**Crystals that contain thallium: effective hole mass, volume per atom and formation energy**

Here we collect calculated values of the effective hole mass, volume per atom and formation energy for 10 crystals that contain thallium. Every value comes from PBEsol calculations run in Quantum ESPRESSO 7.5.

| crystal | hole mass (mₑ) | volume per atom (Å³) | formation energy (eV/atom) |
|---|---|---|---|
| CsHfTlF6 (P3m1) | 2.65 | 18.2 | -3.2082 |
| ScAlTl2F8 (I4/mmm) | 1.47 | 15.6 | -3.1374 |
| KTlBr2 (P-3m1) | 1.03 | 35.1 | -1.3590 |
| ZnGaTlO4 (R3m) | 0.61 | 12.2 | -1.3656 |
| MgZrTlIr (F-43m) | 0.49 | 18.0 | -0.2826 |
| TlBiI4 (Cmmm) | 0.42 | 46.1 | -0.6582 |
| YTlTeS (C2/m) | 0.36 | 28.4 | -1.2717 |
| TlCl (CsCl type) | 0.35 | 26.6 | -0.9704 |
| KAl2TlH8 (Cmmm) | 0.32 | 11.2 | -0.0586 |
| Tl3BiCl6 (Fm-3m) | 0.15 | 35.0 | -0.9241 |

There is a tendency, rather than a strict rule, for a larger effective hole mass to accompany a lower formation energy. One case running against this is MgZrTlIr, whose effective hole mass (0.49 mₑ) exceeds that of TlCl (0.35 mₑ) while its formation energy (-0.2826 eV/atom) is higher than that of TlCl (-0.9704 eV/atom). The formation energy ranges from -3.2082 eV/atom for CsHfTlF6 up to -0.0586 eV/atom for KAl2TlH8.